All band gap and mean nearest-neighbour distance values for the 10 sheets that contain strontium below were calculated in GPAW at the PBE level.

```
crystal,band gap (eV),mean nearest-neighbour distance (Å)
SrHfTe6,0.0,3.09
SrCdBr4,3.2,2.87
Sr3CaCd4Br16,3.2,2.86
SrCaCd2Br8,3.2,2.86
SrCa3Cd4Br16,3.3,2.85
SrHfSe6,0.0,2.81
SrSnO2,0.3,2.34
Sr3SnO4,0.6,2.32
BaSrBi4O8,2.9,2.16
SrBi2O4,2.8,2.14
```

The mean nearest-neighbour distance is largest for SrHfTe6, at 3.09 Å, and smallest for SrBi2O4, at 2.14 Å. No consistent pattern links the band gap to the mean nearest-neighbour distance among the crystals listed.